The table lists density, density of states near the Fermi level and volume per atom for 9 crystals of space group R3m that contain carbon. All values were calculated with PBE in Quantum ESPRESSO.

| crystal | density (g/cm³) | DOS within 0.2 eV of the Fermi level (states/eV per atom) | volume per atom (Å³) |
|---|---|---|---|
| Ge3C | 5.4 | 0.15 | 17.815 |
| TiCrCN | 5.6 | 0.65 | 9.328 |
| TiWCN | 10.5 | 0.34 | 10.153 |
| Si3Ge3C2 | 4.2 | 0.16 | 16.299 |
| Ti2MoSi2C5 | 4.2 | 0.36 | 12.038 |
| TiMoCN | 7.0 | 0.40 | 10.060 |
| ZrWMoC2 | 10.1 | 0.67 | 12.930 |
| VBC2 | 4.0 | 0.10 | 8.970 |
| Si5Ge2C3 | 3.9 | 0.22 | 13.873 |

There is no clear pattern between the density of states near the Fermi level and the volume per atom in this data.